Below are 16 crystals that contain nitrogen with their effective hole mass and band gap. All values were calculated with PBE+D3(BJ) in CP2K 2026.2.

| crystal | hole mass (mₑ) | band gap (eV) |
|---|---|---|
| Si3Ge2SnN8 (Pm) | 1.9 | 2.63 |
| AlB7N8 (Imm2) | 1.3 | 2.75 |
| ZnPbNCl (P3m1) | 1.1 | 1.36 |
| GaAl3N4 (P-43m) | 1.0 | 3.47 |
| Zn2SiSnN4 (Pc) | 0.9 | 1.63 |
| SrCa3Zn2N4 (Amm2) | 0.8 | 0.68 |
| Al2Ga3InN6 (Cm) | 0.6 | 1.83 |
| GaAlN2 (R3m) | 0.5 | 2.65 |
| AlB5As3N3 (C2) | 0.5 | 0.99 |
| GaB5P2N4 (Amm2) | 0.5 | 0.98 |
| B4PN3 (Pmm2) | 0.5 | 1.30 |
| GaN (wurtzite) | 0.4 | 1.75 |
| InAlN2 (P-4m2) | 0.3 | 1.13 |
| B2PN (P-4m2) | 0.3 | 0.54 |
| InB5Sb3N3 (C2) | 0.2 | 0.48 |
| Ga2InN3 (I-4m2) | 0.2 | 0.58 |

- Broadly, the larger the band gap, the larger the effective hole mass, though the rule is not strict.
- GaN goes against this: its band gap is larger than that of SrCa3Zn2N4 (1.75 eV against 0.68 eV), yet its effective hole mass is smaller (0.4 mₑ against 0.8 mₑ).
- Si3Ge2SnN8 and GaAlN2 have almost the same band gap (2.63 eV and 2.65 eV), but their effective hole mass differs clearly (1.9 mₑ against 0.5 mₑ).
- If you take the 4 crystals that contain indium, their mean effective hole mass comes to 0.3 mₑ, against 0.8 mₑ for the remainder.